We ran PBEsol in VASP 6.6.1 on 9 crystals of space group Pmma that contain nitrogen. What came out is the band gap and lattice parameter a you see in the table.

```json
[
  {"crystal": "NbMoN2", "band gap (eV)": 0.000, "a (Å)": 5.71},
  {"crystal": "VMoN2", "band gap (eV)": 0.000, "a (Å)": 5.46},
  {"crystal": "NbWCN", "band gap (eV)": 0.000, "a (Å)": 5.49},
  {"crystal": "AlMoN2", "band gap (eV)": 0.000, "a (Å)": 5.11},
  {"crystal": "LaTiNO2", "band gap (eV)": 0.725, "a (Å)": 5.58},
  {"crystal": "YHfNO2", "band gap (eV)": 0.862, "a (Å)": 5.89},
  {"crystal": "LuZrNO2", "band gap (eV)": 0.910, "a (Å)": 5.95},
  {"crystal": "LaHfNO2", "band gap (eV)": 1.272, "a (Å)": 5.90},
  {"crystal": "LaZrNO2", "band gap (eV)": 1.310, "a (Å)": 5.96}
]
```

In the series LaTiNO2 0.725 eV, LaZrNO2 1.310 eV, LaHfNO2 1.272 eV, only one element changes, going down the group. The band gap doesn't follow a simple trend here. Put the band gap next to the lattice parameter a. Mostly, when one goes up, so does the other. Here's an exception. The band gap of LaTiNO2, 0.725 eV, is larger than the 0.000 eV of NbMoN2. Even so, the lattice parameter a of LaTiNO2 is smaller: 5.58 Å, where NbMoN2 has 5.71 Å. There are 5 crystals here that contain oxygen. On average their band gap is 1.016 eV, against 0.000 eV for the remaining ones.